## Computed mean nearest-neighbour distance, band gap, electron affinity and surface energy of films that contain sulfur

All 10 films that contain sulfur in the table were calculated in the unnamed code with r2SCAN, and the mean nearest-neighbour distance, band gap, electron affinity and surface energy given are the resulting values.

```
crystal         crystal structure    film  mean nearest-neighbour distance (Å)  band gap (eV)  electron affinity (eV)  surface energy (J/m²)
BaLi2GeS4(100)              I-42m   6.7 Å                                 2.38            3.1                     3.2                    0.5
Ag2S(100)                P4_32_12   8.9 Å                                 2.45            1.2                     4.5                    0.3
GaAg2BS4(100)                 I-4  11.0 Å                                 2.12            1.5                     4.4                    0.7
SnSeS(110)                   Imma   5.3 Å                                 2.52            1.3                     4.7                    0.3
LaSO(110)                    Cmce  10.7 Å                                 2.22            2.2                     1.6                    1.0
ZnAlPS(11-20)                 R3m   9.6 Å                                 2.29            2.1                     3.9                    0.8
KAuS(100)                    Cmcm  15.7 Å                                 2.61            2.4                     2.1                    0.2
In2S3(10-10)                 R-3c   7.6 Å                                 2.48            1.9                     4.7                    0.3
SrCu2SiS4(100)              I-42m   6.1 Å                                 2.29            1.7                     3.3                    0.4
Cd6TeS5(100)                   C2  18.9 Å                                 2.54            1.6                     4.4                    0.4
```

KAuS(100) has the largest mean nearest-neighbour distance in the table, at 2.61 Å, while GaAg2BS4(100) has the smallest mean nearest-neighbour distance, at 2.12 Å. Broadly speaking, crystals whose surface energy is higher mostly have a smaller mean nearest-neighbour distance. One exception is Cd6TeS5(100) against Ag2S(100): Cd6TeS5(100) has the higher surface energy (0.4 J/m² against 0.3 J/m²), yet its mean nearest-neighbour distance is larger, at 2.54 Å compared with 2.45 Å.